For 9 crystals that contain gallium, we calculated the minimum direct gaps with PBE0@PBE, using GPAW. The results are collected in the table below. The crystal structures had been relaxed with PBEsol before these calculations. Unlike the calculated values, the mean atomic mass comes from the formula rather than from the calculations.

```
crystal	minimum direct gap (eV)	mean atomic mass (u)
AlGa2InSe6 (Cm)	1.75	75.5
Al2GaAsP2 (Cm)	2.95	43.4
Y2GaInN4 (P2/m)	3.57	52.3
GaBPN (P3m1)	2.02	31.4
Al2GaN3 (P-3m1)	6.17	27.6
Ga3InP4 (Cm)	2.71	56.0
Ga2PbO4 (Cc)	5.53	58.7
Ga3InTl2P6 (P-4m2)	1.76	76.5
AlGaIn2As3P (Cm)	1.87	72.8
```

Al2GaN3 has the largest minimum direct gap in the table, at 6.17 eV, and AlGa2InSe6 has the smallest minimum direct gap, at 1.75 eV. The minimum direct gap and the mean atomic mass largely run against each other here: a larger minimum direct gap usually comes with a lower mean atomic mass. Compare Ga2PbO4 and GaBPN. Ga2PbO4 has the larger minimum direct gap, 5.53 eV against 2.02 eV, yet the mean atomic mass of Ga2PbO4, at 58.7 u, is higher than the 31.4 u of GaBPN. The 5 crystals that contain phosphorus have a mean minimum direct gap of 2.26 eV, compared with 4.25 eV for the rest.

Whether all of these crystals can actually be made is not something these calculations can answer, and some of them are purely hypothetical.